**Table: maximum atomic spin moment and surface energy of films that contain oxygen**

Below are the maximum atomic spin moment and surface energy of 14 films that contain oxygen. None of these values is measured: each was calculated with r2SCAN, using VASP 6.6.1.

```
crystal          crystal structure    film  max. spin moment of an atom (μB)  surface energy (J/m²)
Mg4NiO5(100)                  C2/m   8.6 Å                              1.61                   3.47
Ta2CoO6(001)              P4_2/mnm   4.5 Å                              2.69                   2.95
YCrO3(001)                    Pnma   7.8 Å                              2.82                   1.80
CoPtO2(11-20)                 R-3m   7.0 Å                              2.23                   1.68
CrO2(100)                 P4_2/mnm   8.8 Å                              2.38                   1.32
NbNiO4(001)                   P2/c   7.5 Å                              0.94                   1.27
VO2(101)                    rutile   7.2 Å                              1.73                   1.11
KMgNiIO6(11-20)               P312  10.4 Å                              0.92                   0.96
TiNbO4(100)                  I-4m2   7.8 Å                              0.31                   0.81
V2Mn2O7(010)                  C2/m  12.8 Å                              4.38                   0.77
NiAsO4(100)                 I4_1md   9.3 Å                              1.26                   0.74
TiRuO4(010)                   Cmmm   6.6 Å                              1.38                   0.65
MnSeO3(100)                   Pnma   9.0 Å                              4.58                   0.57
Zn2CuAs2O8(001)                P-1   6.3 Å                              0.66                   0.35
```

The largest maximum atomic spin moment here is that of MnSeO3(100), 4.58 μB, and the smallest is found for TiNbO4(100), 0.31 μB. In this table there is no clear relation between the surface energy and the maximum atomic spin moment. The mean maximum atomic spin moment is 1.18 μB among the 4 crystals that contain nickel and 2.32 μB among the remainder.